For 9 selenium-doped crystals, we calculated the substitution energy and distance to the site's neighbours with PET-OMat-S+D3(BJ) in UPET 0.3.1, and the results are collected below.

```
crystal   crystal structure                                                             defect  substitution energy (eV)  mean distance to neighbours (Å)
In4As3P               P-43m                                         Se-doped, cell of 32 atoms                     −0.58                            2.764
AlGa2As3               Imm2  Se-doped, −1% biaxial strain in the (001) plane, cell of 30 atoms                     −0.18                            2.546
AlGa2P3              P6_3mc                                         Se-doped, cell of 36 atoms                      0.09                            2.519
Ga3As2P                P3m1                                         Se-doped, cell of 24 atoms                      0.11                            2.566
Al3SbAsP               P3m1                                         Se-doped, cell of 24 atoms                      0.18                            2.585
KIF4                 I4/mcm                                         Se-doped, cell of 24 atoms                      0.54                            1.945
As2Te3                    –                                  Se-doped, sheet, cell of 30 atoms                      0.71                            2.881
SbSI                   Pnma                                         Se-doped, cell of 24 atoms                      1.30                            2.737
BeCl2                  Ibam                                         Se-doped, cell of 30 atoms                      3.04                            2.172
```

Of all the entries, Se-doped BeCl2 comes out with the highest substitution energy (3.04 eV) and Se-doped In4As3P with the lowest substitution energy (−0.58 eV). Knowing the distance to the site's neighbours of a crystal in this table tells one little about its substitution energy. The mean substitution energy is 0.05 eV for the 5 crystals that contain arsenic and 1.24 eV for all the others. All defects are taken as neutral, with energies referred to the pure elements for any atoms added or removed.